### Results for films that contain indium, work function and surface energy

Below are work function and surface energy for 11 films that contain indium. Every value comes from PBE calculations done in VASP.

| crystal | crystal structure | film | work function (eV) | surface energy (J/m²) |
|---|---|---|---|---|
| Sc3In2N5(100) | C2/m | 9.3 Å | 5.069 | 2.1 |
| Sc3GaIn2N6(100) | C2/m | 14.5 Å | 4.142 | 1.7 |
| In2CN(11-20) | R-3m | 8.4 Å | 4.495 | 1.1 |
| Li3In(110) | Fm-3m | 7.0 Å | 3.444 | 0.6 |
| Ga2In3(100) | I4/mmm | 3.4 Å | 4.017 | 0.5 |
| InAu2SnSb2(11-20) | R3m | 9.7 Å | 4.211 | 0.4 |
| InTl(10-10) | R-3m | 7.0 Å | 3.787 | 0.3 |
| InSb(010) | Pmmn | 15.2 Å | 4.256 | 0.3 |
| InBi(001) | P4/nmm | 10.0 Å | 4.349 | 0.2 |
| GaInSb2(010) | Cm | 5.8 Å | 4.356 | 0.2 |
| InAlSb2(010) | Cm | 5.7 Å | 4.335 | 0.1 |

Range of work function: from 3.444 eV for Li3In(110) up to 5.069 eV for Sc3In2N5(100). Knowing the work function of a crystal here says little about its surface energy.